This table covers 17 point defects in crystals that contain tin. For each crystal it gives the distance to the site's neighbours and change in volume per atom. The values come from calculations with r2SCAN+rVV10, run in the unnamed plane-wave code.

| crystal | crystal structure | defect | mean distance to neighbours (Å) | change in volume (%) |
|---|---|---|---|---|
| SrSnB2O6 | R-3 | Bi-doped, cell of 40 atoms | 2.21 | 2.6 |
| ZnSnAs2 | I-42d | Bi-doped, cell of 32 atoms | 2.77 | 1.2 |
| SnSb2Te2Se2 | R3m | 25% Pb | 2.83 | -0.1 |
| Si5Sn | P3m1 | P-doped, cell of 24 atoms | 2.45 | -0.7 |
| CuSn | NiAs type | Ag-doped, cell of 32 atoms | 2.74 | 1.5 |
| Sn2Pb5Se3S4 | Imm2 | 25% P | 2.89 | -1.7 |
| MgZnGeSnO6 | R3 | In-doped, cell of 40 atoms | 2.10 | 2.9 |
| SnSe2 | CdI2 type | Si-doped, cell of 27 atoms | 2.53 | -2.5 |
| SnSb2Te4 | R-3m | 14.3% Ga | 3.06 | -1.3 |
| Si2Sn | P3m1 | Co-doped, cell of 48 atoms | 2.25 | -1.2 |
| MgGeSn4O6 | Pmm2 | N-doped, cell of 24 atoms | 2.04 | -0.2 |
| Si2GeSn | Pm | 25% Pb, +1.5% biaxial strain in the (010) plane | 2.65 | 0.3 |
| NaSnP | P6_3mc | Al-doped, cell of 24 atoms | 2.39 | -1.6 |
| Ba3SnO | Pm-3m | N-doped, cell of 40 atoms | 2.68 | 0.7 |
| Cs2SnCl6 | Fm-3m | Sc-doped, cell of 36 atoms | 2.48 | -0.4 |
| Nb3Sn | Pm-3n | Cd-doped, cell of 32 atoms | 2.97 | -0.2 |
| SnPb2I6 | P-3m1 | Te-doped, cell of 36 atoms | 3.10 | -1.1 |

The largest change in volume per atom belongs to In-doped MgZnGeSnO6. The smallest change in volume per atom belongs to Si-doped SnSe2. No clear link between the change in volume per atom and the distance to the site's neighbours appears in this table. The 4 crystals that contain oxygen have a mean change in volume per atom of 1.5 %. The remaining crystals have a mean of -0.6 %.